Calculations with PBEsol in SIESTA give the density of states near the Fermi level and work function of the 19 films that contain aluminium shown in the table. These calculations start from structures relaxed with PBE.

| crystal | crystal structure | film | DOS within 0.2 eV of the Fermi level (states/eV per atom) | work function (eV) |
|---|---|---|---|---|
| AlFe6AsN2(100) | I-42m | 7.8 Å | 0.989 | 4.00 |
| AlPt(001) | P2_13 | 4.9 Å | 0.406 | 4.67 |
| HfAl3(100) | I4/mmm | 10.0 Å | 0.412 | 4.05 |
| Al2CuAg(11-20) | R3m | 5.8 Å | 0.369 | 4.11 |
| Al2Cu3(001) | C2/m | 4.3 Å | 0.441 | 4.22 |
| Al2NiCu(110) | P4/mmm | 8.2 Å | 0.424 | 4.54 |
| Al4Ni3(001) | C2/m | 13.7 Å | 0.509 | 4.24 |
| Al6Co5Ni5Cu4(110) | – | 10 Å, Cu at the surface | 0.757 | 4.66 |
| Al2CoNi(110) | – | 10 Å, Al at the surface | 0.587 | 4.70 |
| Ba3Al3SiGe2(10-10) | R32 | 8.7 Å | 0.581 | 2.84 |
| TiAlCu2(110) | P4mm | 10.3 Å | 0.752 | 4.08 |
| ScAlSb2(001) | – | 12 Å, Al at the surface | 0.425 | 5.06 |
| Al2Cu(10-10) | CdI2 type | 10.0 Å | 0.355 | 4.08 |
| Al3Ga(100) | P2_1/m | 6.6 Å | 0.413 | 4.13 |
| AlCo2Bi(001) | P2_1 | 15.0 Å | 1.491 | 3.94 |
| Ti4Al2CN(10-10) | P-3m1 | 13.1 Å | 0.651 | 3.24 |
| ScAl2P3(11-20) | P-6m2 | 7.3 Å | 0.269 | 4.62 |
| AlFe(110) | CsCl type | 8.1 Å | 0.985 | 4.46 |
| Ti3Al2Cu(001) | P2/m | 13.6 Å | 0.999 | 4.22 |

Within this set, the work function does not follow the density of states near the Fermi level in any clear way. Reading down the density of states near the Fermi level column, the highest value is that of AlCo2Bi(001), 1.491 states/eV per atom, and the lowest value is that of ScAl2P3(11-20), 0.269 states/eV per atom.